Crystals of three elements compared by volume per atom and formation energy

The table lists volume per atom and formation energy for 12 crystals of three elements, all calculated at the r2SCAN+rVV10 level with the unnamed code.

<table>
<tr><th>crystal</th><th>structure</th><th>volume per atom (Å³)</th><th>formation energy (eV/atom)</th></tr>
<tr><td>TiZnO3</td><td>R-3</td><td>10.215</td><td>-2.71</td></tr>
<tr><td>SrGeO3</td><td>R32</td><td>12.564</td><td>-2.21</td></tr>
<tr><td>In2Ge2O5</td><td>P-3m1</td><td>13.273</td><td>-1.17</td></tr>
<tr><td>Pb2Sb2O5</td><td>P-3m1</td><td>16.299</td><td>-0.93</td></tr>
<tr><td>Al6AsN5</td><td>R32</td><td>14.274</td><td>-0.82</td></tr>
<tr><td>Ga3SeS2</td><td>C2/m</td><td>22.642</td><td>-0.77</td></tr>
<tr><td>AlGa5P6</td><td>R3</td><td>20.155</td><td>-0.54</td></tr>
<tr><td>TaFeSe4</td><td>Cm</td><td>20.579</td><td>-0.54</td></tr>
<tr><td>Ti4SiGe3</td><td>Cm</td><td>17.011</td><td>-0.50</td></tr>
<tr><td>Co2Ni3Si10</td><td>I4/mmm</td><td>12.644</td><td>-0.42</td></tr>
<tr><td>Ta2Al3Co</td><td>R-3m</td><td>14.438</td><td>-0.41</td></tr>
<tr><td>Ga2Ni9Ge</td><td>P-3m1</td><td>10.952</td><td>-0.28</td></tr>
</table>

Within this set, the formation energy cannot be read off from the volume per atom. Between TiZnO3 (10.215 Å³) and Ga3SeS2 (22.642 Å³) lies the whole spread of volume per atom in this table.